### Crystals of space group P3m1 and their calculated elastic constant C11 and Poisson's ratio

The elastic constant C11 and Poisson's ratio of 13 crystals of space group P3m1 were calculated with PET-OMAD-S, using UPET, and are collected in the table.

```
crystal     C11 (GPa)  Poisson's ratio
Al2GaSbAs2        106             0.27
Nb2WCN2           557             0.24
MgZnCdSe3          79             0.35
ZnBeCdTe3          75             0.31
Al2AsP            130             0.28
Al3Ga3Sb5P         93             0.28
ZnCd2S3            94             0.35
ZnCd2Se3           80             0.35
MgZnBeTe3          75             0.31
B2PN              379             0.20
Ca2SbCl            49             0.37
In3SbPN            85             0.36
GaB2PN2           317             0.27
```

The lowest elastic constant C11 in the table is that of Ca2SbCl (49 GPa), and the highest elastic constant C11 is that of Nb2WCN2 (557 GPa). Across the table, elastic constant C11 and Poisson's ratio tend to run in opposite directions: crystals with a higher elastic constant C11 mostly have a lower Poisson's ratio. In3SbPN and ZnBeCdTe3 depart from this tendency. In3SbPN has the higher elastic constant C11 (85 GPa against 75 GPa), yet its Poisson's ratio (0.36) is higher than that of ZnBeCdTe3 (0.31). Likewise, ZnCd2S3 has a higher elastic constant C11 than MgZnBeTe3 (94 GPa and 75 GPa, respectively), while the Poisson's ratio of ZnCd2S3 (0.35) is higher than that of MgZnBeTe3 (0.31). Averaged over the 4 crystals that contain nitrogen, the elastic constant C11 is 334 GPa. For the remaining crystals, the mean is 87 GPa. Al3Ga3Sb5P and ZnCd2S3 have nearly the same elastic constant C11 (93 GPa and 94 GPa), but their Poisson's ratio differs clearly: 0.28 against 0.35.